## Crystals that contain bromine, calculated volume per atom and net spin moment per atom

For 10 crystals that contain bromine, the volume per atom and net spin moment per atom given below were calculated with PBE+D3(BJ), using VASP.

```
crystal     structure  volume per atom (Å³)  net moment per atom (μB)
CrBr2            C2/m                 26.06                       1.3
Sr2FeBr2O2     I4/mmm                 19.45                       0.5
V2BrClO2         Pmm2                 16.91                       0.7
TiIrBr6          C2/c                 26.47                       0.1
Ti2Br3Cl3          Cm                 24.85                       0.2
Ti2I3Br3           Pm                 30.91                       0.0
TiBr3        P6_3/mcm                 27.39                       0.1
NbVAs2Br2          Cm                 20.72                       0.2
CrBr2          rutile                 25.18                       1.3
RhRuBr6         P-31m                 26.70                       0.1
```

Ti2Br3Cl3 and CrBr2 (rutile) differ little in volume per atom, 24.85 Å³ compared with 25.18 Å³, but considerably in net spin moment per atom, 0.2 μB compared with 1.3 μB. The table shows a tendency for the volume per atom and the net spin moment per atom to vary in opposite directions. CrBr2 (C2/m) and NbVAs2Br2 are one exception. CrBr2 (C2/m) has the larger volume per atom of the two, 26.06 Å³ compared with 20.72 Å³, while its net spin moment per atom, 1.3 μB, is larger than that of NbVAs2Br2, 0.2 μB. In addition, CrBr2 (rutile) has a larger volume per atom than Sr2FeBr2O2 (25.18 Å³ and 19.45 Å³, respectively) but a larger net spin moment per atom (1.3 μB and 0.5 μB, respectively), which constitutes a further exception. The 4 crystals that contain titanium have a mean net spin moment per atom of 0.1 μB, the others a mean of 0.7 μB.